Table of mean nearest-neighbour distance, work function and density of states near the Fermi level: films that contain tantalum

For 10 films that contain tantalum we calculated the mean nearest-neighbour distance, work function and density of states near the Fermi level with PBEsol in SIESTA. The values are set out in the following table.

```
crystal         crystal structure                    film  mean nearest-neighbour distance (Å)  work function (eV)  DOS within 0.2 eV of the Fermi level (states/eV per atom)
TaP(11-20)                WC type                  11.6 Å                               2.4890                3.97                                                        0.4
Ta2Al3Ga3(100)                  –  8 Å, Ga at the surface                               2.6911                4.31                                                        0.6
Ti2Ta(11-20)                    –  9 Å, Ta at the surface                               2.7089                3.39                                                        1.5
Ta2Al3Cu3(100)                  –  8 Å, Cu at the surface                               2.5919                4.05                                                        0.9
TaAl3(100)                      –  8 Å, Al at the surface                               2.6990                4.18                                                        0.5
Hf3Ti2Ta4(100)                  –  7 Å, Ta at the surface                               2.8163                4.13                                                        1.5
TaHgS2(11-20)                R-3m                   5.0 Å                               2.5332                4.89                                                        0.3
TaAlNiRu(110)                P4mm                   4.2 Å                               2.4905                4.40                                                        0.7
TaWMo(100)                   Fmm2                   8.0 Å                               2.6076                3.50                                                        1.0
TaNbCN(010)                  Pmm2                  11.0 Å                               2.1436                3.34                                                        0.4
```

On the whole, crystals with a larger mean nearest-neighbour distance also have a higher density of states near the Fermi level. This does not hold for every pair. TaAl3(100) has the larger mean nearest-neighbour distance (2.6990 Å against 2.5919 Å for Ta2Al3Cu3(100)), yet its density of states near the Fermi level is lower: 0.5 states/eV per atom against 0.9 states/eV per atom.